**Crystals that contain silicon: minimum direct gaps**

Below are 18 crystals that contain silicon. Their minimum direct gaps come from calculations with HSEsol in VASP 6.6.1. The structures used here come from an earlier relaxation with r2SCAN. The mean atomic mass is fixed by the formula. The calculations do not change it.

\begin{tabular}{lrr}
\hline
crystal & mean atomic mass (u) & minimum direct gap (eV) \\
\hline
Si2Ge (P3m1) & 42.9 & 1.909 \\
In2SiGeO7 (Cm) & 40.2 & 4.215 \\
TiSi2GeO8 (P3m1) & 25.4 & 6.323 \\
SiSn2N4 (spinel) & 45.9 & 2.761 \\
SnSiO4 (Imm2) & 35.1 & 4.652 \\
Cu2HgSiTe4 (I-42m) & 108.3 & 0.729 \\
OsSi (P2\_13) & 109.2 & 1.204 \\
SiGeO4 (Imm2) & 27.5 & 6.177 \\
CdCu2SiTe4 (I-42m) & 97.2 & 1.152 \\
SiGe (Pmm2) & 50.4 & 1.112 \\
SiGe5 (P3m1) & 65.2 & 1.018 \\
RuSi (P2\_13) & 64.6 & 0.930 \\
SiC (zinc blende) & 20.0 & 5.687 \\
Mg2SiGeO6 (R3) & 24.5 & 5.714 \\
SiSn (zinc blende) & 73.4 & 1.284 \\
SiGe (P-3m1) & 50.4 & 0.733 \\
CsLaSi2O6 (P4/mmm) & 42.4 & 2.969 \\
SiGeO4 (P2\_1/c) & 27.5 & 5.112 \\
\hline
\end{tabular}

The largest minimum direct gap belongs to TiSi2GeO8, with 6.323 eV. The smallest minimum direct gap belongs to Cu2HgSiTe4, with 0.729 eV. In most cases, a larger minimum direct gap goes with a lower mean atomic mass. There may be exceptions. OsSi does not fit the trend when compared with SiGe (P-3m1). It has the larger minimum direct gap of the two (1.204 eV and 0.733 eV). However, its mean atomic mass is higher (109.2 u and 50.4 u). The 7 crystals that contain oxygen have a mean minimum direct gap of 5.023 eV. For the rest, the mean is 1.684 eV. Compare Cu2HgSiTe4 and SiGe (P-3m1). Their minimum direct gap is nearly equal, at 0.729 eV and 0.733 eV. Their mean atomic mass differs clearly, at 108.3 u and 50.4 u.